For 10 films with (110) faces, the work function, mean nearest-neighbour distance and surface energy have been calculated with PBEsol, using GPAW. The results are collected in the table below.

```
crystal        crystal structure    film  work function (eV)  mean nearest-neighbour distance (Å)  surface energy (J/m²)
Re2W5(110)                  C2/m  12.9 Å                4.76                                 2.64                   3.69
W(110)                       bcc   6.7 Å                4.92                                 2.67                   3.68
WMoSi4(110)                 Cmme   3.9 Å                4.99                                 2.40                   2.80
GaFe2Co3(110)             P4/mmm   6.0 Å                4.93                                 2.39                   2.30
CoSi2(110)              fluorite   5.6 Å                4.96                                 2.28                   1.95
MnZn(110)              CsCl type   8.3 Å                4.77                                 2.56                   1.90
RuSi(110)              CsCl type  12.4 Å                5.05                                 2.47                   1.87
Al2CuRu(110)                Cmme   4.3 Å                4.72                                 2.48                   1.80
ZnO(110)               rock salt   9.1 Å                5.23                                 2.04                   1.63
LiGaAg2(110)             Heusler   8.8 Å                4.15                                 2.68                   0.92
```

Of the crystals in the table, Re2W5(110) has the highest surface energy, at 3.69 J/m², and LiGaAg2(110) the lowest, at 0.92 J/m². The values of surface energy and mean nearest-neighbour distance do not appear to be related in any systematic way here. A distinction can be drawn between the 3 crystals that contain tungsten, with a mean surface energy of 3.39 J/m², and the rest, with 1.77 J/m².